For this exercise, 9 crystals that contain beryllium were calculated with PET-OMat-S in UPET, and the table gives their Debye temperature and minimum optical phonon frequency.

| crystal | elastic Debye temperature (K) | min. optical phonon at Γ (cm⁻¹) |
|---|---|---|
| CaBe3O4 (I-42m) | 595 | 226.7 |
| ZnBeGe2N4 (I-4) | 690 | 190.7 |
| BeCuS2 (P-4m2) | 387 | 134.0 |
| CsBe4P3 (P4/mmm) | 443 | 61.5 |
| Be4CdSe4S (Imm2) | 379 | 54.0 |
| BeCd2Se2S (Imm2) | 248 | 43.6 |
| Be4CdTe5 (I-4m2) | 271 | 42.1 |
| MgBe3HgS5 (R3m) | 388 | 36.2 |
| Be5Hg2TeS6 (R3m) | 324 | 15.4 |

Crystals with a higher Debye temperature mostly have a higher minimum optical phonon frequency as well. Not every pair follows this. Although MgBe3HgS5 has a higher Debye temperature than Be4CdSe4S (388 K against 379 K), its minimum optical phonon frequency is lower (36.2 cm⁻¹ against 54.0 cm⁻¹). Look at BeCuS2 (Debye temperature 387 K, minimum optical phonon frequency 134.0 cm⁻¹) and MgBe3HgS5 (Debye temperature 388 K, minimum optical phonon frequency 36.2 cm⁻¹): close in the one, clearly apart in the other. These results do not settle whether each crystal can be made, and a few of them exist only on paper.